This data set holds 15 crystals of four elements with their extinction coefficient at 589 nm and median optical transition energy, all calculated with r2SCAN using VASP.

```
crystal      structure  extinction coefficient at 589 nm  median optical transition energy (eV)
HfSnPb2O6       P4/mmm                             0.000                                  6.700
Ba2HfTiO6       P4/mmm                             0.000                                  7.999
LuScC3N6            Cm                             0.000                                  6.836
CuSeCN          P6_3mc                             0.000                                  5.436
ScAl2Ag3O6        C2/m                             0.002                                  5.507
CuBSeS      I2_12_12_1                             0.004                                  5.433
ScTaSn2O6        Fm-3m                             0.008                                  5.606
Mg5HgSe2S4        P3m1                             0.141                                  6.800
Sc2CuAgS4       P222_1                             0.177                                  4.509
AlGaAg2Se4         I-4                             0.181                                  5.339
GaInAg2S4        I-42m                             0.259                                  5.727
BaSrP2O6            Cm                             0.578                                  1.942
ZnCu2GeS4        I-42m                             0.615                                  5.113
CdCu2SiTe4         I-4                             0.696                                  3.539
CdCu2SiTe4        Aem2                             0.731                                  3.425
```

A higher extinction coefficient at 589 nm tended to go with a lower median optical transition energy in this table. Not every pair followed it. Mg5HgSe2S4 had a higher extinction coefficient at 589 nm than CuSeCN (0.141 against 0.000), but a median optical transition energy of 6.800 eV, which was higher than the 5.436 eV of CuSeCN.